### Results on work function, density of states near the Fermi level and mean nearest-neighbour distance for films with (010) faces

This report covers 9 films with (010) faces. Their work function, density of states near the Fermi level and mean nearest-neighbour distance were obtained from PBE calculations carried out in VASP and are given in the following table.

```json
[
  {"crystal": "TaWN2(010)", "crystal structure": "Pmc2_1", "film": "5.8 Å", "work function (eV)": 4.388, "DOS within 0.2 eV of the Fermi level (states/eV per atom)": 0.59, "mean nearest-neighbour distance (Å)": 2.1236},
  {"crystal": "Ni3P2Cl2(010)", "crystal structure": "C2/m", "film": "4.7 Å", "work function (eV)": 4.947, "DOS within 0.2 eV of the Fermi level (states/eV per atom)": 0.82, "mean nearest-neighbour distance (Å)": 2.2130},
  {"crystal": "MnFe2(010)", "crystal structure": "Cmmm", "film": "8.0 Å", "work function (eV)": 4.761, "DOS within 0.2 eV of the Fermi level (states/eV per atom)": 1.24, "mean nearest-neighbour distance (Å)": 2.3973},
  {"crystal": "FeCo(010)", "crystal structure": "Cmmm", "film": "6.1 Å", "work function (eV)": 4.851, "DOS within 0.2 eV of the Fermi level (states/eV per atom)": 0.83, "mean nearest-neighbour distance (Å)": 2.4166},
  {"crystal": "ZrNi(010)", "crystal structure": "Cmcm", "film": "20.0 Å", "work function (eV)": 3.608, "DOS within 0.2 eV of the Fermi level (states/eV per atom)": 0.87, "mean nearest-neighbour distance (Å)": 2.6469},
  {"crystal": "TaWMo(010)", "crystal structure": "Fmm2", "film": "6.9 Å", "work function (eV)": 4.726, "DOS within 0.2 eV of the Fermi level (states/eV per atom)": 0.98, "mean nearest-neighbour distance (Å)": 2.7362},
  {"crystal": "TaAl(010)", "crystal structure": "Cmmm", "film": "10.5 Å", "work function (eV)": 4.095, "DOS within 0.2 eV of the Fermi level (states/eV per atom)": 0.60, "mean nearest-neighbour distance (Å)": 2.7884},
  {"crystal": "RbBaSr2Mg4(010)", "crystal structure": "–", "film": "8 Å, Rb at the surface", "work function (eV)": 2.438, "DOS within 0.2 eV of the Fermi level (states/eV per atom)": 0.90, "mean nearest-neighbour distance (Å)": 3.3226},
  {"crystal": "Ba2InBi(010)", "crystal structure": "Amm2", "film": "10.6 Å", "work function (eV)": 2.854, "DOS within 0.2 eV of the Fermi level (states/eV per atom)": 1.02, "mean nearest-neighbour distance (Å)": 3.3600}
]
```

The table shows a tendency for the work function to decrease as the mean nearest-neighbour distance increases, though not without exceptions. This does not hold for FeCo(010) and TaWN2(010). The mean nearest-neighbour distance is 2.4166 Å for FeCo(010) and 2.1236 Å for TaWN2(010), while the work function is 4.851 eV and 4.388 eV, so the work function of FeCo(010) is larger.